A survey of band gap and ionisation energy in films that contain silicon

Below, 6 films that contain silicon are compared by their band gap and ionisation energy, each calculated with PBEsol as implemented in GPAW 26.7.0.

| crystal | crystal structure | film | band gap (eV) | ionisation energy (eV) |
|---|---|---|---|---|
| SiSn(010) | Cm | 8.4 Å, H-capped | 1.00 | 4.44 |
| Si2SO3(0001) | – | 7 Å, S at the surface | 2.87 | 7.15 |
| Si2Sn(100) | Imma | 8.1 Å, H-capped | 0.66 | 4.49 |
| SiC(11-20) | wurtzite | 10.8 Å, H-capped | 2.63 | 5.02 |
| SiGe(10-10) | P6_3mc | 10.2 Å, H-capped | 0.65 | 4.40 |
| HfSiC2(11-20) | R3m | 8.2 Å | 0.73 | 3.84 |

There is a general trend for the ionisation energy to be higher where the band gap is larger. Not every crystal follows this pattern. Compare SiSn(010) and Si2Sn(100), whose band gap values are 1.00 eV and 0.66 eV, respectively. Although the band gap of SiSn(010) is larger, its ionisation energy (4.44 eV) is lower than that of Si2Sn(100) (4.49 eV). The largest band gap in the table belongs to Si2SO3(0001) (2.87 eV), and the smallest to SiGe(10-10) (0.65 eV).